The table lists the band gap, electron affinity and ionisation energy of 9 sheets that contain selenium, calculated with PBE+D3(BJ) in PySCF.

| crystal | form | band gap (eV) | electron affinity (eV) | ionisation energy (eV) |
|---|---|---|---|---|
| SnSeS | single layer | 0.92 | 5.253 | 6.178 |
| Sb2Se3 | 3 layers | 0.16 | 5.022 | 5.181 |
| Sb2TeSe2 | 3 layers | 0.31 | 4.914 | 5.225 |
| GaInSeS | 3 layers | 0.91 | 4.708 | 5.616 |
| InSe | 3 layers | 0.81 | 4.653 | 5.463 |
| Bi2Sb2Te5Se | 2 layers | 0.42 | 4.505 | 4.920 |
| GaInSe2 | 2 layers | 1.11 | 4.340 | 5.451 |
| BiSb3Te4Se2 | single layer | 0.73 | 4.295 | 5.025 |
| GaSe | single layer | 2.04 | 3.756 | 5.796 |

Band gap and ionisation energy are positively correlated in this set: crystals whose band gap is larger mostly have a higher ionisation energy. Compared with Sb2Se3, Bi2Sb2Te5Se combines a larger band gap (0.42 eV versus 0.16 eV) with a lower ionisation energy (4.920 eV versus 5.181 eV), contrary to the tendency stated above. The comparison of GaInSe2 with GaInSeS also departs from the trend. Although the band gap of GaInSe2 is larger (1.11 eV compared with 0.91 eV), its ionisation energy of 5.451 eV is lower than the 5.616 eV found for GaInSeS. SnSeS and Bi2Sb2Te5Se mark the two ends of the ionisation energy range, at 6.178 eV and 4.920 eV respectively.